In the table that follows, 13 crystals that contain oxygen are listed together with their minimum direct gaps, as calculated with PBE0 in VASP. The geometries had been obtained in advance by relaxation with PBE+D3(BJ). The column of mean atomic masses is derived from the formulae and does not depend on the calculations.

| crystal | structure | minimum direct gap (eV) | mean atomic mass (u) |
|---|---|---|---|
| LiHO | Cmcm | 6.5 | 7.98 |
| LiHO | P4/nmm | 6.9 | 7.98 |
| AlHO2 | Pmn2_1 | 8.6 | 15.00 |
| AlHO2 | Pnnm | 8.7 | 15.00 |
| AlHO2 | Pmmn | 7.6 | 15.00 |
| V2O5 | C2/m | 3.2 | 25.98 |
| Mg2ZrGeO6 | Pmm2 | 5.1 | 30.85 |
| Ge2CO2 | I-4m2 | 3.5 | 37.85 |
| ZnO | P6_3/mmc | 3.0 | 40.69 |
| Sn2CO2 | I-4m2 | 1.9 | 56.29 |
| ZrGePb2O6 | Pmm2 | 4.1 | 67.42 |
| HgO | Pnma | 3.5 | 108.29 |
| HgO | P3_221 | 3.1 | 108.29 |

The minimum direct gap and the mean atomic mass are broadly related in the opposite sense, a larger minimum direct gap usually going with a lower mean atomic mass. The tendency does not hold for HgO (Pnma) and ZnO. Here HgO (Pnma) has the larger minimum direct gap (3.5 eV, against 3.0 eV for ZnO), but its mean atomic mass, 108.29 u, is higher than the 40.69 u found for ZnO. A further exception is provided by ZrGePb2O6 and V2O5. The larger minimum direct gap is found for ZrGePb2O6 (4.1 eV against 3.2 eV), yet its mean atomic mass of 67.42 u is higher than the 25.98 u obtained for V2O5.